## Crystals that contain sulfur: refractive index at 589 nm, median optical transition energy and onset of strong absorption

Calculations with r2SCAN (shifted to the HSE12 gap) in VASP 6.6.1 supply the refractive index at 589 nm, median optical transition energy and onset of strong absorption of 7 crystals that contain sulfur, and these values make up the table below. The mean atomic mass requires no calculation of the kind described above, since it is fixed by the formula.

```json
[
  {"crystal": "Cu2HgGeTeS3 (Cm)", "refractive index at 589 nm": 3.3, "mean atomic mass (u)": 78.01, "median optical transition energy (eV)": 4.86, "onset of absorption above 10 per μm (eV)": 2.1},
  {"crystal": "Cu2HgGeS4 (I-42m)", "refractive index at 589 nm": 3.1, "mean atomic mass (u)": 66.07, "median optical transition energy (eV)": 5.69, "onset of absorption above 10 per μm (eV)": 2.5},
  {"crystal": "Ga2TeSeS (Cc)", "refractive index at 589 nm": 2.6, "mean atomic mass (u)": 75.62, "median optical transition energy (eV)": 6.33, "onset of absorption above 10 per μm (eV)": 3.5},
  {"crystal": "AlGa3Te2Se2S2 (P1)", "refractive index at 589 nm": 2.6, "mean atomic mass (u)": 71.34, "median optical transition energy (eV)": 6.47, "onset of absorption above 10 per μm (eV)": 3.5},
  {"crystal": "AlGaTeSeS (Cc)", "refractive index at 589 nm": 2.5, "mean atomic mass (u)": 67.07, "median optical transition energy (eV)": 6.67, "onset of absorption above 10 per μm (eV)": 3.8},
  {"crystal": "Al2TeSeS (Cc)", "refractive index at 589 nm": 2.4, "mean atomic mass (u)": 58.52, "median optical transition energy (eV)": 6.77, "onset of absorption above 10 per μm (eV)": 3.9},
  {"crystal": "Al3GaTe2Se2S2 (P1)", "refractive index at 589 nm": 2.4, "mean atomic mass (u)": 62.79, "median optical transition energy (eV)": 6.81, "onset of absorption above 10 per μm (eV)": 3.8}
]
```

The 4 crystals that contain aluminium have a mean refractive index at 589 nm of 2.5, the others one of 3.0. A general tendency may be observed here: the higher the refractive index at 589 nm, the lower, as a rule, the median optical transition energy.